Values of band gap, mean nearest-neighbour distance and density are given for 12 crystals that contain oxygen. They were obtained from PBEsol calculations run in VASP. The mean atomic mass is not a calculated result. It follows from the chemical formula.

| crystal | band gap (eV) | mean atomic mass (u) | mean nearest-neighbour distance (Å) | density (g/cm³) |
|---|---|---|---|---|
| La2SbO2 (I4/mmm) | 0.0 | 86.32 | 2.599 | 6.5 |
| La2YNbO7 (Ama2) | 3.0 | 51.97 | 2.109 | 6.2 |
| MgTiAl2O6 (P4/mmm) | 0.5 | 22.21 | 1.937 | 4.0 |
| LiScPb2O6 (P-31m) | 1.5 | 56.23 | 2.086 | 7.4 |
| TaCoSn2O6 (Fm-3m) | 0.6 | 57.33 | 2.069 | 8.2 |
| Ba3P6N8O6 (P-3) | 4.5 | 35.04 | 1.732 | 4.5 |
| BaPbO3 (cubic perovskite) | 0.0 | 78.51 | 2.324 | 8.2 |
| Sc2Zn3O6 (R3m) | 2.0 | 34.73 | 1.981 | 4.8 |
| GeO2 (Pccn) | 3.2 | 34.88 | 1.731 | 3.6 |
| Sr3VO4 (Pm-3m) | 1.0 | 47.22 | 2.474 | 5.2 |
| Zr2SiGeO8 (Cm) | 3.4 | 34.26 | 1.814 | 4.5 |
| Mn2FeO3 (P-3m1) | 0.0 | 35.62 | 2.138 | 6.0 |

Although La2YNbO7 and Mn2FeO3 nearly agree in mean nearest-neighbour distance, at 2.109 Å and 2.138 Å, their values of band gap are distinct: 3.0 eV and 0.0 eV. A larger mean nearest-neighbour distance mostly goes with a smaller band gap in these crystals. Counter to this, La2YNbO7 combines a larger mean nearest-neighbour distance than MgTiAl2O6 (2.109 Å against 1.937 Å) with a larger band gap (3.0 eV against 0.5 eV). Comparison of Sr3VO4 with Mn2FeO3 gives a further exception. For mean nearest-neighbour distance, Sr3VO4 gives 2.474 Å and Mn2FeO3 gives 2.138 Å, so Sr3VO4 has the larger mean nearest-neighbour distance. For band gap, Sr3VO4 gives 1.0 eV and Mn2FeO3 gives 0.0 eV, so the band gap of Sr3VO4 is larger.